Crystals of four elements: mean nearest-neighbour distance and minimum optical phonon frequency

Calculations with PET-OMat-S, performed in UPET, yield the mean nearest-neighbour distance and minimum optical phonon frequency of the 14 crystals of four elements listed below.

```
crystal     structure  mean nearest-neighbour distance (Å)  min. optical phonon at Γ (cm⁻¹)
RbKVF6          F-43m                                2.128                           -69.10
TiWCN            P2/m                                2.130                           125.42
Li2NbBiO6       Fm-3m                                2.177                          -227.66
GaIn2SbN2        Imm2                                2.182                            77.49
Ti2SnBrN3      P4/mmm                                2.237                            60.02
TiAl2W3C2        P3m1                                2.286                            58.15
ScInAsN          P3m1                                2.304                            76.49
KAgMo2C2        P-6m2                                2.318                            58.95
AlCoAgSb       Pmn2_1                                2.525                            29.07
AlInCu2Pt2      P-6m2                                2.559                           -54.07
LaCoCuGe2       I-4m2                                2.586                            81.00
LaNi2SnPb        I4mm                                2.710                           -55.98
BaZrGa2Pb2       Amm2                                2.987                            29.96
Li2AlInI6       Fm-3m                                3.113                          -159.90
```

The mean nearest-neighbour distance ranges from 2.128 Å for RbKVF6 to 3.113 Å for Li2AlInI6. For the crystals in the table, the mean nearest-neighbour distance does not follow the minimum optical phonon frequency in any evident way.

Imaginary phonon frequencies are listed as negative values in the table. Where such a value occurs, the structure is unstable in this form.